Exercise: lattice parameter a, Debye temperature and estimated Vickers hardness for a set of crystals of space group P31m

We calculated the lattice parameter a, Debye temperature and estimated Vickers hardness for 10 crystals of space group P31m with PBEsol in the unnamed code. The results are given in the table.

```json
[
  {"crystal": "AlGa2In3As6", "a (Å)": 7.172, "elastic Debye temperature (K)": 275.60, "estimated Vickers hardness (GPa)": 5},
  {"crystal": "Si9Ge2Sn", "a (Å)": 6.777, "elastic Debye temperature (K)": 480.26, "estimated Vickers hardness (GPa)": 8},
  {"crystal": "Al3Ga2InP6", "a (Å)": 6.752, "elastic Debye temperature (K)": 430.41, "estimated Vickers hardness (GPa)": 7},
  {"crystal": "Ga6P5N", "a (Å)": 6.444, "elastic Debye temperature (K)": 448.76, "estimated Vickers hardness (GPa)": 9},
  {"crystal": "B6Sb5P", "a (Å)": 6.219, "elastic Debye temperature (K)": 522.29, "estimated Vickers hardness (GPa)": 15},
  {"crystal": "AlGa2In3N6", "a (Å)": 5.781, "elastic Debye temperature (K)": 479.93, "estimated Vickers hardness (GPa)": 11},
  {"crystal": "Al2GaIn3N6", "a (Å)": 5.754, "elastic Debye temperature (K)": 501.80, "estimated Vickers hardness (GPa)": 11},
  {"crystal": "GaB5P6", "a (Å)": 5.693, "elastic Debye temperature (K)": 868.68, "estimated Vickers hardness (GPa)": 19},
  {"crystal": "AlGa3In2N6", "a (Å)": 5.692, "elastic Debye temperature (K)": 535.41, "estimated Vickers hardness (GPa)": 13},
  {"crystal": "AlGa5N6", "a (Å)": 5.490, "elastic Debye temperature (K)": 647.63, "estimated Vickers hardness (GPa)": 16}
]
```

Reading down the column, we found the highest estimated Vickers hardness for GaB5P6 (19 GPa) and the lowest estimated Vickers hardness for AlGa2In3As6 (5 GPa). On the whole, the Debye temperature was higher where the estimated Vickers hardness was higher.

One exception was Ga6P5N. Its estimated Vickers hardness of 9 GPa was higher than the 8 GPa of Si9Ge2Sn, but its Debye temperature of 448.76 K was lower than the 480.26 K of Si9Ge2Sn. Averaged over the 5 crystals that contain indium, the estimated Vickers hardness was 9 GPa. The remaining crystals averaged 13 GPa.